## Minimum direct gaps of crystals of three elements

The table lists the minimum direct gaps of 7 crystals of three elements, calculated with LDA in VASP 6.6.1. The crystal structures had been relaxed with r2SCAN before these calculations. Unlike the other columns, the mean atomic mass is not calculated but taken from the formula.

```
crystal	structure	minimum direct gap (eV)	mean atomic mass (u)
RbAsF6	R-3	5.5	34
NbAlO4	C2/m	3.8	31
SnSiO4	P6_3mc	3.0	35
NbSbO4	Pnna	2.6	46
Mg2PbS3	P-3m1	1.8	59
MgCdTe2	P3m1	1.1	98
ZrSiC2	R3m	1.0	36
```

The minimum direct gap and the mean atomic mass tend to change in opposite directions: crystals with a larger minimum direct gap mostly have a lower mean atomic mass. One exception is Mg2PbS3. Its minimum direct gap is larger than that of ZrSiC2 (1.8 eV against 1.0 eV), but its mean atomic mass, 59 u, is higher than that of ZrSiC2, 36 u.